**Density, volume per atom and formation energy of crystals that contain ruthenium**

Unnamed-code calculations at the PBEsol level supplied the density, volume per atom and formation energy of the 12 crystals that contain ruthenium collected here.

| crystal | density (g/cm³) | volume per atom (Å³) | formation energy (eV/atom) |
|---|---|---|---|
| Ti3Al3Co2IrRu3 (Imm2) | 8.8 | 13.132 | −0.805 |
| TaRuO4 (Cmmm) | 8.7 | 11.069 | −1.949 |
| Sc2TaNbRu4 (P4/mmm) | 10.3 | 15.543 | −0.557 |
| Co2PtRuSi8 (Pmmm) | 6.4 | 13.833 | −0.511 |
| Ru3Mo (P-6m2) | 12.0 | 13.823 | 0.043 |
| RuO2 (I4_1/amd) | 6.2 | 11.825 | −0.900 |
| CoRuSi2 (P2_1) | 7.6 | 11.873 | −0.663 |
| CoPtIrRuSi8 (Pmm2) | 7.4 | 14.505 | −0.508 |
| Ni6PtRuSi8 (Pm) | 7.3 | 12.457 | −0.607 |
| GaRu3Ge2 (P6_3/mmc) | 8.7 | 16.446 | 0.019 |
| NiRuSi4 (R-3m) | 5.4 | 13.893 | −0.414 |
| RuP2 (Immm) | 6.2 | 14.592 | −0.307 |

Across the table, formation energies run from −1.949 eV/atom for TaRuO4 to 0.043 eV/atom for Ru3Mo. A higher formation energy generally goes with a larger volume per atom here, although individual crystals may not follow it. The rule does not hold for every pair. Ru3Mo has a higher formation energy than Sc2TaNbRu4 (0.043 eV/atom against −0.557 eV/atom), yet a smaller volume per atom (13.823 Å³ against 15.543 Å³). Not all of these crystals are known to be makeable. Calculations like these cannot settle that, and some of the crystals exist only on paper.